Crystals that contain beryllium: density, mean nearest-neighbour distance and band gap

We calculated the density, mean nearest-neighbour distance and band gap for 9 crystals that contain beryllium, using r2SCAN in the unnamed plane-wave code, and collected the results in the table that follows. Keep in mind that the mean atomic mass is fixed by the formula and isn't calculated.

```
crystal     structure  density (g/cm³)  mean nearest-neighbour distance (Å)  mean atomic mass (u)  band gap (eV)
ZnBe6Ni          R-3m             4.17                               2.1868                  22.3           0.00
BeTe      zinc blende             5.01                               2.4496                  68.3           2.38
ZnBeTeSe        I-4m2             5.14                               2.3781                  70.2           2.07
ZnBeTeSe         Ima2             5.15                               2.3741                  70.2           2.02
ZnBeTeSe         Pmm2             5.15                               2.3851                  70.2           1.93
ZnBeTeSe       P222_1             5.15                               2.3841                  70.2           2.04
ZnBe3Te4        P-43m             5.20                               2.4864                  75.4           2.26
ZnBeTe2         P-4m2             5.36                               2.5170                  82.4           2.07
Zn3BeTe4        P-43m             5.50                               2.5435                  89.4           2.29
```

The band gap and the mean nearest-neighbour distance go the same way on the whole, in that the larger the one, the larger the other, as a rule rather than without fail. The tendency does not hold for every pair. BeTe has the larger band gap (2.38 eV against 2.07 eV for ZnBeTe2), yet its mean nearest-neighbour distance of 2.4496 Å is smaller than that of ZnBeTe2, at 2.5170 Å. Another exception shows up when you put ZnBeTeSe (I-4m2) next to ZnBeTeSe (Pmm2). The band gap of ZnBeTeSe (I-4m2) is larger, 2.07 eV to 1.93 eV, while its mean nearest-neighbour distance is smaller, 2.3781 Å to 2.3851 Å. Of all the crystals here, the band gap is largest for BeTe (2.38 eV) and smallest for ZnBe6Ni (0.00 eV).